Computed substitution energy, distance to the site's neighbours and density of states near the Fermi level of point defects in crystals that contain mercury

The substitution energy, distance to the site's neighbours and density of states near the Fermi level shown here were obtained from PBE calculations in the unnamed plane-wave code for 6 point defects in crystals that contain mercury.

| crystal | crystal structure | defect | substitution energy (eV) | mean distance to neighbours (Å) | DOS within 0.4 eV of the Fermi level (states/eV per atom) |
|---|---|---|---|---|---|
| Ba2Hg3Pd7O14 | C2/m | Pt-doped, cell of 26 atoms | −0.199 | 1.9923 | 0.20 |
| Cu3HgC | R-3m | In-doped, cell of 35 atoms | −0.042 | 2.8474 | 0.30 |
| GaHg2PtPb2 | R-3m | Ag-doped, cell of 24 atoms | 0.713 | 3.0210 | 0.38 |
| Mn2HgSn | Pmmm | Zn-doped, cell of 32 atoms | −0.226 | 2.8672 | 0.68 |
| SrHg | CsCl type | Ga-doped, cell of 32 atoms | 0.320 | 3.4383 | 0.69 |
| LaHg2 | P6/mmm | Sr-doped, −3% biaxial strain in the (0001) plane, cell of 36 atoms | −0.029 | 3.5532 | 0.80 |

When the crystals were compared, those with a higher density of states near the Fermi level mostly also had a larger distance to the site's neighbours. Zn-doped Mn2HgSn and Ag-doped GaHg2PtPb2 went against this. With 0.68 states/eV per atom, Zn-doped Mn2HgSn had a higher density of states near the Fermi level than Ag-doped GaHg2PtPb2, which had 0.38 states/eV per atom. Even so, the distance to the site's neighbours of Zn-doped Mn2HgSn, 2.8672 Å, was smaller than that of Ag-doped GaHg2PtPb2, 3.0210 Å.